The following table covers 11 crystals that contain gallium. Their effective hole mass and longitudinal speed of sound are not measured values but results of LDA calculations that I carried out with GPAW 26.7.0.

```
crystal            hole mass (mₑ)  longitudinal speed of sound (km/s)
LiGaSe2 (I-42d)             0.414                                3.91
Li2AlGaTe4 (I-4)            0.368                                3.33
BeGaAgS3 (P-1)              1.329                                4.69
GaAlP2 (P-4m2)              0.282                                6.93
AlGaSbAs (P3m1)             0.139                                4.82
AlGa2InS6 (R3)              0.597                                5.88
AlGaS3 (R3c)                0.586                                6.77
GaAs (wurtzite)             0.082                                5.00
LiGa2CuTe4 (I-4)            0.226                                3.63
GaAlP2 (P3m1)               0.321                                6.90
GaN (zinc blende)           0.362                                7.66
```

In this table, the longitudinal speed of sound and the effective hole mass show no clear relation to each other. Averaged over the 3 crystals that contain lithium, the longitudinal speed of sound is 3.62 km/s. For the rest of the table, the mean is 6.08 km/s.